Calculated band gaps for 19 crystals of space group C2. Method HSE06@PBE, program GPAW. Geometry from a prior relaxation with PBE. The mean atomic mass needs no calculation and is given from the formula.

```
crystal         band gap (eV)  mean atomic mass (u)
Al2GaInSb2As2           0.695                    79
Hg4GeSnSe8              0.983                   116
ZnCdHg4Te6              1.122                   145
KNaGeAs2                1.361                    57
Ge3Sn3N8                1.509                    49
GaHgTeSe                1.544                   119
Mg3Zn2CdHg2Te8          1.659                   109
CdHg5S6                 2.068                   109
Si2GeSn3N8              2.129                    43
Ga6AsP5                 2.142                    54
PdPtF8                  2.274                    45
SiGe3Sn2N8              2.368                    43
Mg3Zn5O8                3.407                    33
Ge2SnO6                 4.234                    40
SiGe3O8                 5.494                    31
KLiTaNbO6               5.660                    42
Li4Al3GaO8              5.834                    19
Hf3GeO8                 6.079                    61
ZrSi2O6                 6.869                    27
```

- Of all entries, ZrSi2O6 has the largest band gap and Al2GaInSb2As2 the smallest (6.869 eV and 0.695 eV).
- Crystals with a higher mean atomic mass mostly have a smaller band gap.
- Counterexample: mean atomic mass of Hf3GeO8 is higher than that of Si2GeSn3N8 (61 u, 43 u), yet the band gap of Hf3GeO8 is larger (6.079 eV, 2.129 eV).
- The 7 crystals that contain oxygen average 5.368 eV in band gap. The others average 1.655 eV.